Computed density, band gap and volume per atom for a set of crystals of three elements

We compute the density, band gap and volume per atom of 15 crystals of three elements with rSCAN, using GPAW 26.7.0, and collect the results in the table below. We derive the mean atomic mass from each formula, independently of the calculations.

```
crystal                mean atomic mass (u)  density (g/cm³)  band gap (eV)  volume per atom (Å³)
ZrHfSe4 (I-4m2)                        97.6              6.1           0.29                 26.73
LiPd2Pb (Heusler)                     106.7             10.6           0.00                 16.70
VNiSi (half-Heusler)                   45.9              5.7           0.00                 13.49
AlSbAs2 (P3m1)                         74.6              4.2           0.00                 29.25
LiBeAs (P4/nmm)                        30.3              3.5           1.39                 14.51
LuCdSn (half-Heusler)                 135.4              8.6           0.00                 26.12
YInCu2 (Heusler)                       82.7              7.7           0.00                 17.92
In4As3P (Amm2)                         89.4              5.4           0.26                 27.62
TiSnBr6 (Fm-3m)                        80.8              3.4           1.47                 40.01
MgZn2Te3 (P3m1)                        89.6              4.9           1.86                 30.14
Al3P2N (P3m1)                          26.2              2.6           0.57                 16.86
Al2SbAs (P-4m2)                        62.7              4.0           1.07                 26.02
Cu6SeS5 (Cm)                           51.7              5.0           0.00                 17.18
Ga3AsP2 (I-4m2)                        57.7              4.5           1.73                 21.30
NiReP (half-Heusler)                   92.0             11.2           0.00                 13.66
```

A higher density mostly goes with a smaller band gap in this set. ZrHfSe4 and AlSbAs2 illustrate a departure: the density is 6.1 g/cm³ for ZrHfSe4 and 4.2 g/cm³ for AlSbAs2, but the band gap of ZrHfSe4 (0.29 eV) is larger than that of AlSbAs2 (0.00 eV).